## Estimated Vickers hardness and transverse speed of sound of crystals that contain antimony

For 16 crystals that contain antimony, the estimated Vickers hardness and transverse speed of sound listed here come from calculations with PET-OMat-S, carried out in UPET 0.3.1. The mean atomic mass shown alongside follows from the formula alone and is not a calculated result.

```
crystal             estimated Vickers hardness (GPa)  mean atomic mass (u)  transverse speed of sound (km/s)
Al2SbP (Pmm2)                                    5.3                    52                             3.194
Al5Sb4P (Imm2)                                   4.6                    65                             2.822
GaBSbAs (R3m)                                    7.3                    69                             2.965
AlGa5SbAs5 (Pm)                                  5.4                    73                             2.716
Al2GaInSbAs3 (Pm)                                4.6                    73                             2.598
AlGa4Sb3P2 (R3m)                                 4.7                    73                             2.608
Ga3SbAs2 (Imm2)                                  5.3                    80                             2.604
Al2InSb2As (P3m1)                                3.9                    81                             2.399
AlInSbAs (Pmm2)                                  4.0                    85                             2.353
GaAlSb2 (P2/m)                                   3.8                    85                             2.326
Al3GaIn2Sb5As (Cm)                               3.8                    89                             2.299
AlGaInSb3 (Cc)                                   3.6                    96                             2.185
Ga2InSb3 (Imm2)                                  3.5                   103                             2.097
AlGaIn4Sb6 (Pm)                                  2.9                   107                             1.918
In5Sb3As2 (I-4m2)                                3.1                   109                             1.948
In6Sb5P (P-4m2)                                  2.9                   111                             1.905
```

Taken as a group, the 9 crystals that contain indium reach an average estimated Vickers hardness of 3.6 GPa, whereas the rest average 5.2 GPa. Broadly speaking, a higher transverse speed of sound goes hand in hand with a higher estimated Vickers hardness in this table. Not every crystal follows suit. Although Al5Sb4P exceeds Ga3SbAs2 in transverse speed of sound, with 2.822 km/s against 2.604 km/s, its estimated Vickers hardness of 4.6 GPa is lower than that of Ga3SbAs2, which is 5.3 GPa. Whether all of these crystals can be produced is a question such calculations leave open. Some of them are, for now, purely hypothetical.